**Calculated shear modulus, maximum zone-centre phonon frequency without LO shift and bulk modulus of crystals that contain mercury**

For 7 crystals that contain mercury, the shear modulus, maximum zone-centre phonon frequency without LO shift and bulk modulus were calculated with Stillinger-Weber in LAMMPS. The results follow.

| crystal | structure | shear modulus (GPa) | max. phonon at Γ, no LO shift (cm⁻¹) | bulk modulus (GPa) |
|---|---|---|---|---|
| ZnHg2Te3 | Imm2 | 16 | 258.58 | 45 |
| Hg6Te4SeS | C222 | 16 | 319.24 | 47 |
| Hg4Te3S | Pmm2 | 15 | 326.77 | 47 |
| Zn2Hg4Te3Se3 | Pm | 18 | 295.25 | 51 |
| Zn3HgTe4 | Cm | 20 | 272.35 | 53 |
| Zn3Hg2SeS4 | Imm2 | 23 | 447.47 | 74 |
| Zn4Hg2SeS5 | P3m1 | 25 | 456.53 | 81 |

The shear modulus ranges from 15 GPa for Hg4Te3S to 25 GPa for Zn4Hg2SeS5. Crystals with a higher bulk modulus tend to have a higher shear modulus as well.

An exception is Hg4Te3S. With a higher bulk modulus than ZnHg2Te3 (47 GPa and 45 GPa), it has the lower shear modulus (15 GPa and 16 GPa). For the 4 entries that contain selenium, the mean shear modulus comes to 20 GPa. For the rest it is 17 GPa.